## Crystals of space group P-62c that contain phosphorus: lattice parameter c and formation energy from calculation

The table below lists the lattice parameter c and formation energy of 7 crystals of space group P-62c that contain phosphorus, all calculated with PBEsol in VASP 6.6.1.

| crystal | c (Å) | formation energy (eV/atom) |
|---|---|---|
| W3PN2 | 5.99 | -0.090 |
| W3P2N | 6.21 | -0.168 |
| Ta2NbP3 | 6.42 | -0.421 |
| V2WP3 | 6.30 | -0.801 |
| Ca3Ag3AsP2 | 8.36 | -0.805 |
| Ca3Ag3As2P | 8.45 | -0.809 |
| BaAlPO3F2 | 9.32 | -2.521 |

Of all entries, BaAlPO3F2 has the lowest formation energy at -2.521 eV/atom, whereas W3PN2 reaches -0.090 eV/atom, the highest formation energy listed. There is a general tendency for the lattice parameter c to be smaller where the formation energy is higher. Compared with V2WP3, Ta2NbP3 has a higher formation energy (-0.421 eV/atom vs. -0.801 eV/atom) and still a larger lattice parameter c (6.42 Å vs. 6.30 Å), contrary to the trend. A mean formation energy of -0.353 eV/atom is found for the 3 entries that contain tungsten, while the remaining entries give -1.139 eV/atom. For V2WP3 and Ca3Ag3AsP2, the formation energy is nearly identical (-0.801 eV/atom and -0.805 eV/atom), whereas the lattice parameter c differs markedly (6.30 Å and 8.36 Å).